## Calculated density and volume per atom for crystals with the rock-salt structure

The following density and volume per atom of 12 crystals with the rock-salt structure were calculated with UPET at the PET-OMat-S level. The formula alone fixes the mean atomic mass, so this column is not a computed result.

| crystal | density (g/cm³) | mean atomic mass (u) | volume per atom (Å³) |
|---|---|---|---|
| GaP | 4.86 | 50 | 17.19 |
| MgO | 3.47 | 20 | 9.64 |
| LiI | 4.08 | 67 | 27.22 |
| FeSi | 5.44 | 42 | 12.82 |
| LaAs | 5.97 | 107 | 29.73 |
| EuO | 8.50 | 84 | 16.40 |
| CoH | 7.88 | 30 | 6.32 |
| TaP | 10.88 | 106 | 16.17 |
| NdSe | 6.93 | 112 | 26.74 |
| EuS | 6.04 | 92 | 25.29 |
| SiSb | 5.56 | 75 | 22.39 |
| TbS | 7.43 | 95 | 21.34 |

The volume per atom of LaAs, 29.73 Å³, is the largest volume per atom listed, while that of CoH, 6.32 Å³, is the smallest volume per atom. In general, the volume per atom is larger where the mean atomic mass is higher. Compare TaP with LiI: the mean atomic mass is 106 u against 67 u, while the volume per atom is 16.17 Å³ against 27.22 Å³, so the volume per atom of TaP is smaller despite its higher mean atomic mass. LaAs and TaP have nearly the same mean atomic mass (107 u and 106 u) but clearly different volumes per atom (29.73 Å³ and 16.17 Å³).